Below, the table shows the distance to the site's neighbours, change in volume per atom and density of states near the Fermi level of 6 point defects in crystals that contain sulfur, as we calculate them with vdW-DF-cx in SIESTA.

```
crystal,crystal structure,defect,mean distance to neighbours (Å),change in volume (%),DOS within 0.4 eV of the Fermi level (states/eV per atom)
NbSn2S6,P-3m1,12.5% In,2.6068,-0.63,0.343
Pt5Se8S2,P-3m1,12.5% Sb,2.6570,0.83,0.291
TaMoS4,P-6m2,"W-doped, cell of 24 atoms",2.4258,0.04,0.334
GaAgSO,Pmm2,12.5% Cl,2.6626,1.07,0.094
TaS2,CdI2 type,25% Bi,2.7078,11.87,0.337
NbWSe2S2,P3m1,12.5% Cl,2.5451,-0.52,0.298
```

TaS2 with 25% Bi has the largest distance to the site's neighbours in the table (2.7078 Å), and W-doped TaMoS4 has the smallest distance to the site's neighbours (2.4258 Å). The distance to the site's neighbours and the change in volume per atom mostly rise together: a larger distance to the site's neighbours usually comes with a larger change in volume per atom. NbSn2S6 with 12.5% In does not follow this trend. Its distance to the site's neighbours is larger than that of W-doped TaMoS4 (2.6068 Å against 2.4258 Å), but its change in volume per atom is smaller (−0.63 % against 0.04 %).